# Calculated mean nearest-neighbour distance and lattice parameter c for crystals of space group I-4 that contain selenium

The table lists the mean nearest-neighbour distance and lattice parameter c of 11 crystals of space group I-4 that contain selenium, calculated with PBE+D3(BJ) in CP2K 2026.2. Unlike the other columns, the mean atomic mass follows directly from the formula.

```
crystal,mean nearest-neighbour distance (Å),c (Å),mean atomic mass (u)
Ag2SnPbSe4,2.6536,12.88,107.2
CdAu2SiSe4,2.4342,11.57,106.3
In2CdSe4,2.6317,11.61,94.0
GeSnSe4,2.4252,10.46,84.5
CdAg2SiSe4,2.4318,11.34,84.0
InCuGeSe4,2.4439,10.78,81.0
Cu2ZnSnSe4,2.4407,11.41,78.4
Li2GePbSe4,2.5092,12.09,76.2
CdCu2SiSe4,2.3887,11.30,72.9
GaCu2BSe4,2.2122,10.47,65.4
Li2CdSiSe4,2.3947,11.09,58.8
```

Of all entries, Ag2SnPbSe4 reaches the largest lattice parameter c (12.88 Å), while GeSnSe4 stays at the smallest (10.46 Å). Crystals with a larger lattice parameter c mostly have a larger mean nearest-neighbour distance as well. Compare CdAg2SiSe4 with InCuGeSe4: CdAg2SiSe4 has the larger lattice parameter c (11.34 Å versus 10.78 Å) but the smaller mean nearest-neighbour distance (2.4318 Å versus 2.4439 Å).